Comparing crystals of four elements by minimum direct gaps

Here the calculated minimum direct gaps are shown for 16 crystals of four elements. The values come from LDA calculations carried out in CP2K. Before these calculations, the structures had been relaxed with a different method, PBEsol. The mean atomic mass in the table is not a result of the calculations. It follows directly from the chemical formula.

```
crystal             minimum direct gap (eV)  mean atomic mass (u)
Na4Mn4As3P (P4mm)                       0.4                 47.29
Sc2AlInSe6 (R3)                         0.8                 70.55
GaInCu2O4 (P-3m1)                       1.0                 46.95
Sc2In3B3N8 (Pm)                         1.0                 36.18
Zn5TeSeS3 (Imm2)                        1.0                 62.97
YSc2AlN4 (Cm)                           1.2                 32.73
Al2Ga2AsP3 (Pm)                         1.3                 45.16
Al2GaInN4 (P4/mmm)                      2.1                 36.82
ZrTiGe2O6 (I4mm)                        2.6                 38.03
Ga2SiGeO7 (Cm)                          2.6                 32.01
Sc2Al3GaN6 (Cm)                         3.2                 27.05
LaYAl2O6 (P4/mmm)                       3.4                 37.78
MgAl4CdO8 (F-43m)                       3.5                 26.62
Al2SiGeO7 (Cm)                          3.6                 24.24
YSc2AlO6 (R3)                           4.4                 30.18
Rb2CaZnF6 (P4/mmm)                      5.6                 39.04
```

The minimum direct gap ranges from 0.4 eV for Na4Mn4As3P to 5.6 eV for Rb2CaZnF6. Across most of the table, the crystals with a larger minimum direct gap are the ones with a lower mean atomic mass.

Ga2SiGeO7 and Rb2CaZnF6 are one counterexample. The minimum direct gap of Rb2CaZnF6 (5.6 eV) is larger than that of Ga2SiGeO7 (2.6 eV), but the mean atomic mass of Rb2CaZnF6 (39.04 u) is higher than that of Ga2SiGeO7 (32.01 u). The 4 crystals that contain indium have a mean minimum direct gap of 1.2 eV, against 2.7 eV for the rest. Whether each of these crystals can be made is not something these calculations show, and some exist only on paper.